For 19 crystals that contain selenium, the density and mean nearest-neighbour distance were calculated with optB88-vdW using CP2K, and the results are given below. The mean atomic mass is not a calculated result but follows from the formula.

```json
[
  {"crystal": "Ca4As2Se (P-6m2)", "mean atomic mass (u)": 55.59, "density (g/cm³)": 2.50, "mean nearest-neighbour distance (Å)": 2.813},
  {"crystal": "Zr2SeS3 (P3m1)", "mean atomic mass (u)": 59.60, "density (g/cm³)": 4.21, "mean nearest-neighbour distance (Å)": 2.622},
  {"crystal": "Sc2GeSe4 (R3m)", "mean atomic mass (u)": 68.35, "density (g/cm³)": 4.53, "mean nearest-neighbour distance (Å)": 2.651},
  {"crystal": "K2PdSe2 (Immm)", "mean atomic mass (u)": 68.51, "density (g/cm³)": 4.19, "mean nearest-neighbour distance (Å)": 2.860},
  {"crystal": "ZnSe (rock salt)", "mean atomic mass (u)": 72.18, "density (g/cm³)": 6.07, "mean nearest-neighbour distance (Å)": 2.702},
  {"crystal": "GaSe (rock salt)", "mean atomic mass (u)": 74.35, "density (g/cm³)": 5.68, "mean nearest-neighbour distance (Å)": 2.790},
  {"crystal": "GeSe (rock salt)", "mean atomic mass (u)": 75.80, "density (g/cm³)": 5.37, "mean nearest-neighbour distance (Å)": 2.862},
  {"crystal": "Ge2TeSe (R-3m)", "mean atomic mass (u)": 87.96, "density (g/cm³)": 5.62, "mean nearest-neighbour distance (Å)": 2.946},
  {"crystal": "Sc4Te5Se (R-3m)", "mean atomic mass (u)": 89.68, "density (g/cm³)": 5.08, "mean nearest-neighbour distance (Å)": 2.866},
  {"crystal": "ZrHfSe3S (P3m1)", "mean atomic mass (u)": 89.78, "density (g/cm³)": 6.01, "mean nearest-neighbour distance (Å)": 2.648},
  {"crystal": "In5CuSe8 (F-43m)", "mean atomic mass (u)": 90.67, "density (g/cm³)": 5.62, "mean nearest-neighbour distance (Å)": 2.641},
  {"crystal": "HfSeS (P-6m2)", "mean atomic mass (u)": 96.51, "density (g/cm³)": 6.73, "mean nearest-neighbour distance (Å)": 2.641},
  {"crystal": "TaSeS (P6_3mc)", "mean atomic mass (u)": 97.33, "density (g/cm³)": 7.59, "mean nearest-neighbour distance (Å)": 2.526},
  {"crystal": "PtSnSe4 (C2/m)", "mean atomic mass (u)": 104.95, "density (g/cm³)": 6.99, "mean nearest-neighbour distance (Å)": 2.599},
  {"crystal": "ZnPbSe2 (P-6m2)", "mean atomic mass (u)": 107.63, "density (g/cm³)": 5.54, "mean nearest-neighbour distance (Å)": 2.629},
  {"crystal": "BaSe (rock salt)", "mean atomic mass (u)": 108.15, "density (g/cm³)": 4.82, "mean nearest-neighbour distance (Å)": 3.340},
  {"crystal": "Pb2SeS (R-3m)", "mean atomic mass (u)": 131.36, "density (g/cm³)": 7.45, "mean nearest-neighbour distance (Å)": 3.063},
  {"crystal": "ZnHgPb6Se8 (P2/m)", "mean atomic mass (u)": 133.81, "density (g/cm³)": 7.45, "mean nearest-neighbour distance (Å)": 2.813},
  {"crystal": "HgPbSe2 (P-6m2)", "mean atomic mass (u)": 141.43, "density (g/cm³)": 6.64, "mean nearest-neighbour distance (Å)": 2.761}
]
```

As a tendency, the mean atomic mass grows with the density across these crystals. ZnSe has a higher density than BaSe (6.07 g/cm³ against 4.82 g/cm³), yet its mean atomic mass is lower: 72.18 u against 108.15 u. Although BaSe has heavier atoms than ZnSe, its density is lower. Its volume per atom of 37.3 Å³, compared with 19.7 Å³ for ZnSe, accounts for this, as density equals mean atomic mass over volume per atom. Another counterexample is found in TaSeS and HgPbSe2. With 7.59 g/cm³, TaSeS has a higher density than HgPbSe2 with 6.64 g/cm³, while its mean atomic mass (97.33 u) is lower than that of HgPbSe2 (141.43 u). The heavier atoms of HgPbSe2 do not make it the denser crystal, because they take up more room (35.4 Å³ per atom against 21.3 Å³ for TaSeS). Since density is mean atomic mass over volume per atom, this difference in volume decides the comparison.